Films with (11-20) faces that contain antimony: band gap, ionisation energy and electron affinity

For 15 films with (11-20) faces that contain antimony, the table gives the band gap, ionisation energy and electron affinity as calculated in VASP at the HSEsol level. The geometries used here come from earlier relaxations with PBEsol.

```
crystal	crystal structure	film	band gap (eV)	ionisation energy (eV)	electron affinity (eV)
Ga2In2SbAsN2(11-20)	–	7 Å, Sb at the surface	0.437	4.79	4.35
AlGa2SbAs2(11-20)	P3m1	8.3 Å	1.424	5.39	3.96
AlIn2Sb2As(11-20)	P3m1	11.1 Å	1.222	5.25	4.03
BiSb(11-20)	R3m	13.3 Å	0.431	4.73	4.30
Ga4InSbAs4(11-20)	R3m	8.3 Å	1.447	5.26	3.82
GaInSb2(11-20)	P3m1	4.5 Å	1.856	5.51	3.66
Al4SbAs2P(11-20)	R3m	8.1 Å	1.488	5.63	4.14
In3SbAsP(11-20)	P3m1	8.7 Å	1.507	5.31	3.80
AlInSbAs(11-20)	R3m	8.7 Å	1.496	5.37	3.88
Ga3SbAsP(11-20)	P3m1	8.1 Å	1.427	5.34	3.91
Al2SbP(11-20)	P3m1	8.2 Å	1.837	5.56	3.73
GaAlSb2(11-20)	R3m	6.5 Å	0.298	5.14	4.84
Ga3SbAs2(11-20)	P3m1	8.2 Å	1.387	5.25	3.87
In20Sb2As3P15(11-20)	–	10 Å, Sb at the surface	1.449	5.44	3.99
AlBSbAs(11-20)	R3m	5.8 Å	0.369	4.52	4.16
```

The band gap is largest for GaInSb2(11-20), at 1.856 eV, and smallest for GaAlSb2(11-20), at 0.298 eV. The band gap and the ionisation energy tend to rise together: a larger band gap usually comes with a higher ionisation energy. In3SbAsP(11-20) and AlGa2SbAs2(11-20) run counter to this tendency. The band gap of In3SbAsP(11-20) (1.507 eV) exceeds that of AlGa2SbAs2(11-20) (1.424 eV), whereas the ionisation energy of In3SbAsP(11-20) (5.31 eV) is lower than that of AlGa2SbAs2(11-20) (5.39 eV). Averaged over the 5 crystals that contain phosphorus, the band gap is 1.542 eV. For the rest it is 1.037 eV.